**Calculated density and volume per atom of crystals that contain boron**

The table holds calculated density and volume per atom of 18 crystals that contain boron. Method: PBE. Program: VASP. The mean atomic mass comes from the formula, not from the calculations.

\begin{tabular}{lrrrr}
\hline
crystal & structure & density (g/cm³) & volume per atom (Å³) & mean atomic mass (u) \\
\hline
Si3B & P6/mmm & 1.70 & 23.25 & 23.8 \\
NaB4 & P4mm & 1.77 & 12.44 & 13.2 \\
BeB2P3 & Amm2 & 2.45 & 13.96 & 20.6 \\
AlB2P3 & P4/mmm & 2.49 & 15.71 & 23.6 \\
Sc3B2Sb & P4/mmm & 2.85 & 27.02 & 46.4 \\
AlSi2B4 & I4/mmm & 2.96 & 10.13 & 18.1 \\
Sc4BP3 & P2/m & 3.37 & 17.46 & 35.4 \\
Al3BAs4 & P-4m2 & 3.85 & 21.08 & 48.9 \\
B3Sb2P & P4/mmm & 3.89 & 21.84 & 51.2 \\
Al2BAs3 & Cm & 3.93 & 20.39 & 48.3 \\
B2I3 & R-3c & 4.04 & 33.05 & 80.5 \\
WSiB4 & F-43m & 4.56 & 15.50 & 42.5 \\
PdB6 & Pm-3 & 4.78 & 8.51 & 24.5 \\
YbB6 & Pm-3m & 5.64 & 10.00 & 34.0 \\
AgB2 & P6/mmm & 6.71 & 10.69 & 43.2 \\
BePd3B & Pm-3m & 8.21 & 13.71 & 67.8 \\
HfBF & P4/nmm & 8.66 & 13.31 & 69.4 \\
BBi2 & Pnnm & 9.93 & 23.91 & 142.9 \\
\hline
\end{tabular}

Where the mean atomic mass is higher, the density is mostly higher too. Al3BAs4 and YbB6 break the trend. The mean atomic mass is higher for Al3BAs4 (48.9 u) than for YbB6 (34.0 u). The density is lower for Al3BAs4 (3.85 g/cm³) than for YbB6 (5.64 g/cm³).

The atoms of Al3BAs4 are heavier than those of YbB6. Yet Al3BAs4 is less dense. The reason is volume. The volume per atom is 21.08 Å³ for Al3BAs4 and 10.00 Å³ for YbB6. Density equals mean atomic mass divided by volume per atom. The density is highest for BBi2 (9.93 g/cm³) and lowest for Si3B (1.70 g/cm³).